# Crystals of space group C2/m that contain chlorine, calculated band gaps

This memo covers 15 crystals of space group C2/m that contain chlorine. Their band gaps were calculated with GPAW 26.7.0 using HSE06@PBE, and the results are tabulated below. All structures were first relaxed at the PBE level. Mean atomic masses are taken from the formulae rather than from the calculations.

| crystal | band gap (eV) | mean atomic mass (u) |
|---|---|---|
| NaLi3H8Cl4O4 | 6.5 | 13 |
| Na3LiH8Cl4O4 | 6.4 | 14 |
| K4NaCl5 | 6.3 | 36 |
| Li2AgCl3 | 4.5 | 38 |
| CsRbLi4Cl6 | 6.4 | 38 |
| Na3Ag2Cl5 | 4.0 | 46 |
| Na5I2Cl3 | 4.4 | 48 |
| Y4PClO4 | 1.5 | 49 |
| Y2Cl3 | 1.3 | 57 |
| LiAg3Cl4 | 2.9 | 59 |
| Sb4PClO4 | 0.7 | 62 |
| Cs4NbBiBr4Cl8 | 1.7 | 80 |
| Lu4PClO4 | 1.3 | 83 |
| Cs2BrCl | 5.5 | 95 |
| Bi4PClO4 | 1.0 | 97 |

At the top of the range for band gap is NaLi3H8Cl4O4, with 6.5 eV. At the bottom is Sb4PClO4, with 0.7 eV. Crystals whose band gap is larger mostly show a lower mean atomic mass. Compare Cs2BrCl with Y4PClO4: band gap 5.5 eV against 1.5 eV, mean atomic mass 95 u against 49 u. Here the larger band gap comes with a higher mean atomic mass, contrary to the tendency.